I ran BLYP calculations in SIESTA on 7 films that contain molybdenum, and the table below collects their density of states near the Fermi level and work function. I used structures that had already been relaxed with PBEsol.

```
crystal,crystal structure,film,DOS within 0.2 eV of the Fermi level (states/eV per atom),work function (eV)
Ta2WMoN4(010),Cm,4.6 Å,0.36,3.0
HfMoN2(11-20),P-6m2,6.0 Å,0.93,3.3
Ta3Mo2(010),Fmmm,4.6 Å,1.31,3.8
RuMo(11-20),WC type,9.6 Å,1.02,3.6
MoN(10-10),P6_3/mmc,7.4 Å,0.61,4.2
W2Mo(001),I4/mmm,4.7 Å,1.98,3.3
NiMoSi(110),half-Heusler,5.9 Å,0.82,4.1
```

In this table, the density of states near the Fermi level and the work function show no clear relation. The work function is largest for MoN(10-10) and smallest for Ta2WMoN4(010), at 4.2 eV and 3.0 eV respectively.